Crystals of space group C2/m that contain nitrogen, calculated static permittivity, Poisson's ratio and electronic permittivity

The static permittivity, Poisson's ratio and electronic permittivity given here for 12 crystals of space group C2/m that contain nitrogen come from PBEsol calculations in the unnamed plane-wave code.

| crystal | static relative permittivity | Poisson's ratio | electronic relative permittivity |
|---|---|---|---|
| Sc4InN5 | 46 | 0.2204 | 10.02 |
| Sc2GaIn2N5 | 61 | 0.2515 | 9.62 |
| Sc3In2N5 | 44 | 0.2469 | 9.32 |
| Sc4AlInN6 | 44 | 0.2240 | 9.20 |
| Sc3GaIn2N6 | 57 | 0.2718 | 9.11 |
| Sc3Ga2InN6 | 55 | 0.2817 | 9.07 |
| Sc2AlIn2N5 | 46 | 0.2414 | 8.73 |
| Sc2Al2InN5 | 39 | 0.2262 | 7.87 |
| Zn2CdC3N6 | 16 | 0.3765 | 4.90 |
| ZnCd2C3N6 | 14 | 0.3810 | 4.76 |
| Y2C3N6 | 11 | 0.3167 | 4.64 |
| MgZn2C3N6 | 14 | 0.3808 | 4.44 |

- The Poisson's ratio mostly falls as the electronic permittivity rises, being lower in crystals whose electronic permittivity is higher.
- Sc2GaIn2N5 is an exception: its electronic permittivity is higher than that of Sc2Al2InN5 (9.62 against 7.87), yet its Poisson's ratio is higher (0.2515 against 0.2262).
- Of the crystals, 3 contain zinc. Their mean Poisson's ratio is 0.3794, against 0.2534 for the rest.
- Of these crystals, ZnCd2C3N6 has the highest Poisson's ratio, at 0.3810, and Sc4InN5 the lowest Poisson's ratio, at 0.2204.